The table collects calculated bulk modulus, Debye temperature, minimum optical phonon frequency and density for 10 crystals of three elements. The method was MACE-MPA-0, and the program MACE 0.3.16.

```
crystal           bulk modulus (GPa)  elastic Debye temperature (K)  min. optical phonon at Γ (cm⁻¹)  density (g/cm³)
HfGeO4 (P-42_1m)               186.9                            530                              105              7.8
Zr2HfN3 (P-3m1)                258.6                            541                               95              9.3
Hf2FePt3 (R-3m)                213.8                            300                              −43             16.5
Hf2BO (R-3m)                   159.9                            370                               86             12.1
Al2TeS (P4/mmm)                 48.9                            302                             −205              4.1
Al3InSe6 (Cm)                   51.9                            250                               45              4.6
Pd5Pt3Si4 (P3m1)               151.0                            294                               56             11.1
Ti2AlGa (P4/mmm)               125.5                            495                              143              5.0
Co2NiRu (R3m)                  224.2                            508                               92              9.7
Ti2MnFe (P4/mmm)               177.6                            503                              167              6.6
```

The highest bulk modulus in the table belongs to Zr2HfN3, at 258.6 GPa, and the lowest to Al2TeS, at 48.9 GPa. Crystals with a higher Debye temperature mostly have a higher bulk modulus as well.

Compare Ti2AlGa with Hf2FePt3. The Debye temperature of Ti2AlGa is 495 K, that of Hf2FePt3 300 K, and yet the bulk modulus of Ti2AlGa (125.5 GPa) is lower than that of Hf2FePt3 (213.8 GPa). A similar departure is seen with Al2TeS and Pd5Pt3Si4. The Debye temperature of Al2TeS is higher than that of Pd5Pt3Si4, 302 K against 294 K, but its bulk modulus, 48.9 GPa, is lower than that of Pd5Pt3Si4, which is 151.0 GPa. The 3 crystals that contain aluminium have a mean bulk modulus of 75.4 GPa, the others one of 196.0 GPa. Compare Hf2FePt3 and Al2TeS. Their Debye temperature is almost equal, at 300 K and 302 K, whereas the bulk modulus is 213.8 GPa for the one and 48.9 GPa for the other.

Readers should take any negative value among these phonon frequencies to be an imaginary frequency. Its presence means that this form of the structure is not stable.